**Calculated band gap and mean nearest-neighbour distance of crystals of space group C2/m**

The values below are calculated, not measured. They give the band gap and mean nearest-neighbour distance of 14 crystals of space group C2/m, from r2SCAN runs in the unnamed plane-wave code. The mean atomic mass needs no calculation. The formula fixes it.

```
crystal      band gap (eV)  mean nearest-neighbour distance (Å)  mean atomic mass (u)
Sn6Te5Se               0.0                               3.1027                119.10
Hf2CN                  0.0                               2.2752                 95.75
Cu5Ir                  0.0                               2.5267                 84.99
Bi4SbIO4               0.0                               2.4728                114.86
AgHgPd2                0.0                               2.8195                130.32
HfTiSi4                0.0                               2.5116                 56.45
Zr2Ti2SiGe             0.0                               2.6517                 63.15
ZnSn2Pb3Te6            0.3                               3.0325                140.83
YScN2                  0.5                               2.2955                 40.47
Sc3Al2N5               1.0                               2.0777                 25.89
Ca2Mg4Te3S3            1.9                               2.6950                 54.70
SiSn3O8                2.2                               1.8974                 42.68
Sr4TaAlO8              3.5                               2.1063                 49.03
Ba2LaSbO6              4.8                               2.1863                 63.13
```

Of all crystals here, Sn6Te5Se has the largest mean nearest-neighbour distance. Its value is 3.1027 Å. The smallest mean nearest-neighbour distance belongs to SiSn3O8, with 1.8974 Å. In most cases, a crystal with a larger mean nearest-neighbour distance also has a higher mean atomic mass. This is a tendency, not a law. Hf2CN and Ca2Mg4Te3S3 are a counterexample. With 2.6950 Å against 2.2752 Å, Ca2Mg4Te3S3 has the larger mean nearest-neighbour distance. But its mean atomic mass is lower: 54.70 u, against 95.75 u for Hf2CN.